Calculated values: linear thermal expansion coefficient at 300 K, elastic constant C44 and effective hole mass of crystals that contain bromine

The following table gives calculated linear thermal expansion coefficient at 300 K, elastic constant C44 and effective hole mass for 9 crystals that contain bromine. The calculations used PBEsol as implemented in VASP.

| crystal | linear thermal expansion at 300 K (×10⁻⁶/K) | C44 (GPa) | hole mass (mₑ) |
|---|---|---|---|
| K2IBr (P4/mmm) | 44.58 | 4 | 1.043 |
| KBr (rock salt) | 39.54 | 5 | 1.266 |
| AgBr (rock salt) | 28.16 | 7 | 0.494 |
| CuBr (wurtzite) | 10.80 | 11 | 0.426 |
| Rb2IBrO6 (R3m) | 48.58 | 16 | 1.349 |
| LiBr (rock salt) | 43.44 | 20 | 1.013 |
| Ca2PBr (R-3m) | 20.31 | 21 | 0.665 |
| Sr2H2BrCl (P4mm) | 21.41 | 26 | 0.789 |
| Li3BrO (Pm-3m) | 22.48 | 47 | 1.028 |

Among the crystals listed, Rb2IBrO6 has the largest linear thermal expansion coefficient at 300 K, at 48.58 ×10⁻⁶/K, and CuBr the smallest linear thermal expansion coefficient at 300 K, at 10.80 ×10⁻⁶/K. Where the effective hole mass is larger, the linear thermal expansion coefficient at 300 K is usually larger too. Sr2H2BrCl has a larger effective hole mass than AgBr (0.789 mₑ against 0.494 mₑ), yet its linear thermal expansion coefficient at 300 K is smaller, at 21.41 ×10⁻⁶/K against 28.16 ×10⁻⁶/K. The effective hole mass hardly distinguishes LiBr from Li3BrO, at 1.013 mₑ and 1.028 mₑ, whereas the linear thermal expansion coefficient at 300 K differs clearly: 43.44 ×10⁻⁶/K against 22.48 ×10⁻⁶/K.